Computed formation energy, mean nearest-neighbour distance and maximum atomic spin moment of crystals that contain vanadium

The calculations covered 12 crystals that contain vanadium. They were done in the unnamed code with r2SCAN. The table records the formation energy, mean nearest-neighbour distance and maximum atomic spin moment for each.

| crystal | structure | formation energy (eV/atom) | mean nearest-neighbour distance (Å) | max. spin moment of an atom (μB) |
|---|---|---|---|---|
| TiVO4 | P2_12_12_1 | -2.9619 | 1.825 | 0.82 |
| VSnO4 | P-42_1m | -2.2158 | 1.927 | 0.89 |
| Ti3VO8 | Immm | -3.1274 | 1.932 | 0.85 |
| VO2 | Pnma | -2.5707 | 1.845 | 0.92 |
| SrVNiAs2 | I-4m2 | -0.8502 | 2.593 | 1.55 |
| VSnO2 | R-3m | -1.8754 | 2.106 | 1.65 |
| HfVSn2O8 | Immm | -2.4865 | 1.993 | 0.89 |
| NbVS4 | P2_1/c | -1.0458 | 2.395 | 1.60 |
| Nb2VWO8 | Cmm2 | -2.6244 | 1.966 | 1.58 |
| ZrTiV2O8 | P1 | -3.0299 | 1.848 | 0.85 |
| ZrVO4 | Pc | -3.1499 | 1.893 | 0.84 |
| Ca3VAs2C | P-6m2 | -0.4541 | 2.590 | 1.82 |

The maximum atomic spin moment was largest for Ca3VAs2C (1.82 μB) and smallest for TiVO4 (0.82 μB). A larger maximum atomic spin moment generally went with a higher formation energy. This was a tendency, not a strict rule. The tendency failed for Nb2VWO8 and VSnO4. Nb2VWO8 had a larger maximum atomic spin moment (1.58 μB against 0.89 μB). But its formation energy of -2.6244 eV/atom was lower than the -2.2158 eV/atom of VSnO4. A similar maximum atomic spin moment did not mean a similar formation energy. SrVNiAs2 and Nb2VWO8 had maximum atomic spin moment values of 1.55 μB and 1.58 μB, but formation energy values of -0.8502 eV/atom and -2.6244 eV/atom. Among the crystals that contain oxygen, 9 in all, the maximum atomic spin moment averaged 1.03 μB. The remaining crystals averaged 1.66 μB.